This section reports net spin moment per atom and work function of 15 films that contain nickel, computed with PBEsol in Quantum ESPRESSO. The crystal structures had been relaxed with PBE before these calculations.

| crystal | crystal structure | film | net moment per atom (μB) | work function (eV) |
|---|---|---|---|---|
| Fe5Ni9Pt6(111) | – | 10 Å, Pt at the surface | 1.15 | 5.491 |
| NiCuAuPt3(100) | – | 9 Å, Ni at the surface | 0.23 | 5.024 |
| NiPdPt2(110) | Pmmm | 8.9 Å | 0.42 | 5.510 |
| FeNi(101) | – | 8 Å, Fe at the surface | 1.72 | 5.010 |
| Fe4Ni(001) | – | 7 Å, Fe at the surface | 2.41 | 3.933 |
| MnNi2(110) | – | 8 Å, Ni at the surface | 1.61 | 4.538 |
| Fe2NiRu2(001) | – | 7 Å, Ru at the surface | 1.41 | 4.660 |
| Fe2Ni2W(0001) | – | 8 Å, W at the surface | 0.83 | 3.795 |
| Fe3Ni2(0001) | – | 8 Å, Fe at the surface | 2.02 | 3.925 |
| Ni2Pd(111) | – | 12 Å, Pd at the surface | 0.51 | 5.332 |
| Fe3Ni5Ru2(110) | – | 9 Å, Ru at the surface | 1.47 | 4.978 |
| Ni2AuPt(110) | – | 8 Å, Au at the surface | 0.43 | 5.244 |
| Ni2Cu3Pt(111) | – | 13 Å, Pt at the surface | 0.19 | 5.648 |
| FeNi2Pt(101) | – | 8 Å, Pt at the surface | 1.10 | 5.383 |
| FeNi3(111) | Cu3Au type | 8.2 Å | 1.22 | 5.131 |

A larger net spin moment per atom mostly goes with a smaller work function in this set. FeNi(101) and Fe2Ni2W(0001) do not follow this tendency. FeNi(101) has the larger net spin moment per atom (1.72 μB against 0.83 μB), but its work function (5.010 eV) is larger than that of Fe2Ni2W(0001) (3.795 eV). The same inconsistency appears for Fe5Ni9Pt6(111) relative to NiCuAuPt3(100). Fe5Ni9Pt6(111) has the larger net spin moment per atom (1.15 μB vs. 0.23 μB), whereas its work function is larger (5.491 eV vs. 5.024 eV). The work function ranges from 3.795 eV for Fe2Ni2W(0001) to 5.648 eV for Ni2Cu3Pt(111).